# Computed effective electron mass and mean nearest-neighbour distance for crystals that contain indium

Listed here are 9 crystals that contain indium together with their effective electron mass and mean nearest-neighbour distance, which were computed with r2SCAN+rVV10 using VASP.

| crystal | structure | electron mass (mₑ) | mean nearest-neighbour distance (Å) |
|---|---|---|---|
| InF | rock salt | 0.17 | 2.72 |
| In2AsP | P-4m2 | 0.04 | 2.58 |
| GaInSe3 | R3m | 0.12 | 2.50 |
| GaInAsP | P-4m2 | 0.06 | 2.47 |
| GaInS2 | P-6m2 | 0.19 | 2.43 |
| ScAlInN3 | P3m1 | 0.57 | 2.17 |
| LiInO2 | I4_1/amd | 0.31 | 2.17 |
| InBN2 | C2/m | 0.25 | 1.62 |
| InBN2 | Pmm2 | 0.24 | 1.60 |

There is a general tendency for the effective electron mass to be smaller in crystals whose mean nearest-neighbour distance is larger. This is not without exceptions. ScAlInN3, whose mean nearest-neighbour distance of 2.17 Å is larger than that of InBN2 (Pmm2) (1.60 Å), has an effective electron mass of 0.57 mₑ, which is larger than the 0.24 mₑ of InBN2 (Pmm2). The comparison of InF with GaInAsP yields an exception too, because the mean nearest-neighbour distance of InF is larger (2.72 Å against 2.47 Å) and yet its effective electron mass is larger, 0.17 mₑ as opposed to 0.06 mₑ for GaInAsP. The 3 crystals that contain nitrogen have a mean effective electron mass of 0.35 mₑ, while the remaining ones average 0.15 mₑ. At one end of the range stands ScAlInN3, whose effective electron mass of 0.57 mₑ is the largest in the table, and at the other end In2AsP, with 0.04 mₑ.